### Calculated outward shift of the neighbours, maximum shift of a host atom and density of states near the Fermi level of zinc vacancies

All outward shift of the neighbours, maximum shift of a host atom and density of states near the Fermi level values for the 8 zinc vacancies below were calculated in VASP 6.6.1 at the PBEsol level.

| crystal | crystal structure | defect | mean outward shift of neighbours (Å) | max. shift of a host atom (Å) | DOS within 0.4 eV of the Fermi level (states/eV per atom) |
|---|---|---|---|---|---|
| LaZnPd2 | P6_3/mmc | Zn vacancy, cell of 31 atoms | -0.02 | 0.04 | 0.470 |
| ZnAu | CsCl type | Zn vacancy, cell of 31 atoms | -0.05 | 0.05 | 0.247 |
| VZn3 | Cu3Au type | Zn vacancy, cell of 31 atoms | -0.03 | 0.06 | 0.581 |
| ZnNi | P4/mmm | Zn vacancy, cell of 31 atoms | -0.04 | 0.06 | 0.407 |
| Zn3Pd | P-6m2 | Zn vacancy (next to 12 Zn), cell of 35 atoms | -0.04 | 0.06 | 0.348 |
| Sc2ZnAl | Heusler | Zn vacancy, cell of 31 atoms | -0.07 | 0.07 | 0.697 |
| ZnGeAsP | R3m | Zn vacancy, cell of 27 atoms | -0.23 | 0.25 | 0.203 |
| ZnSnAs2 | R3m | Zn vacancy, cell of 27 atoms | -0.26 | 0.26 | 0.216 |

Of all the crystals in the table, the Zn vacancy in LaZnPd2 shows the largest outward shift of the neighbours (-0.02 Å) and the Zn vacancy in ZnSnAs2 the smallest (-0.26 Å). There is a general tendency for the maximum shift of a host atom to be smaller in crystals whose outward shift of the neighbours is larger. This is not without exceptions. The Zn vacancy in VZn3, whose outward shift of the neighbours of -0.03 Å is larger than that of the Zn vacancy in ZnAu (-0.05 Å), has a maximum shift of a host atom of 0.06 Å, which is larger than the 0.05 Å of the Zn vacancy in ZnAu.